For 16 crystals of space group C2/m that contain oxygen, the band gap on the k-point mesh and formation energy were calculated with PBE+U using VASP, and the results are collected in the table below. Zero stands for any gap under 0.1 eV.

| crystal | gap on the k-point mesh (eV) | formation energy (eV/atom) |
|---|---|---|
| La4CoO7 | 2.1 | -3.41 |
| K2Nb4Ni2O13 | 2.1 | -2.63 |
| Rb2Mn6O13 | 0.0 | -1.77 |
| Sr6V2ZnO12 | 1.3 | -2.87 |
| Y4MnO7 | 1.9 | -3.52 |
| NbCoO4 | 1.6 | -2.28 |
| Cr4Sn2O9F2 | 0.0 | -1.99 |
| Rb2Mn2O3F2 | 0.0 | -2.22 |
| Cr4Cd2O9F2 | 0.0 | -1.92 |
| Na2Ti8CrO19 | 0.0 | -3.20 |
| Na2Cr2O3F2 | 1.0 | -2.26 |
| ScV4Cu3O12 | 0.0 | -2.13 |
| Cr2Tl3SbO6 | 0.0 | -1.59 |
| GdTiClO3 | 3.2 | -3.51 |
| Na2Cr3FeO8 | 0.5 | -2.02 |
| VCoPb2O6 | 0.6 | -1.68 |

As the band gap on the k-point mesh becomes larger, the formation energy mostly becomes lower, with some exceptions. The trend does not hold everywhere. Compare VCoPb2O6 and Rb2Mn2O3F2, with a band gap on the k-point mesh of 0.6 eV and 0.0 eV respectively. Although VCoPb2O6 has the larger band gap on the k-point mesh, its formation energy of -1.68 eV/atom is higher than the -2.22 eV/atom found for Rb2Mn2O3F2. Cr2Tl3SbO6 has the highest formation energy in the table, at -1.59 eV/atom, whereas the lowest formation energy belongs to Y4MnO7, at -3.52 eV/atom.